### Calculated transverse speed of sound, density, Poisson's ratio and elastic constant C11 of crystals of space group I-4

Calculations with PET-OMat-S in UPET provide the transverse speed of sound, density, Poisson's ratio and elastic constant C11 of 8 crystals of space group I-4, which are set out in the table below.

\begin{tabular}{lrrrr}
\hline
crystal & transverse speed of sound (km/s) & density (g/cm³) & Poisson's ratio & C11 (GPa) \\
\hline
HfSn5N8 & 2.4 & 6.7 & 0.326 & 120.37 \\
BeCdSi2P4 & 3.9 & 3.3 & 0.247 & 130.71 \\
ScAl2GaN4 & 4.5 & 3.9 & 0.295 & 236.96 \\
MgCu2SnTe4 & 1.8 & 5.3 & 0.324 & 55.94 \\
Ga2HgSe4 & 1.8 & 5.7 & 0.254 & 46.27 \\
Li2BeSnS4 & 2.7 & 2.8 & 0.289 & 63.62 \\
LiPbBO4 & 2.5 & 5.6 & 0.293 & 124.74 \\
InTlCu2S4 & 2.1 & 5.3 & 0.325 & 77.20 \\
\hline
\end{tabular}

The highest elastic constant C11 in the table is found for ScAl2GaN4, namely 236.96 GPa, and the lowest for Ga2HgSe4, namely 46.27 GPa. Looking across the table, the elastic constant C11 is mostly higher where the transverse speed of sound is higher, even if this does not hold for every pair of crystals. The comparison between Li2BeSnS4 and HfSn5N8 does not fit this picture. The transverse speed of sound of Li2BeSnS4 is 2.7 km/s, higher than the 2.4 km/s of HfSn5N8, but the elastic constant C11 of Li2BeSnS4 is lower, at 63.62 GPa compared with 120.37 GPa.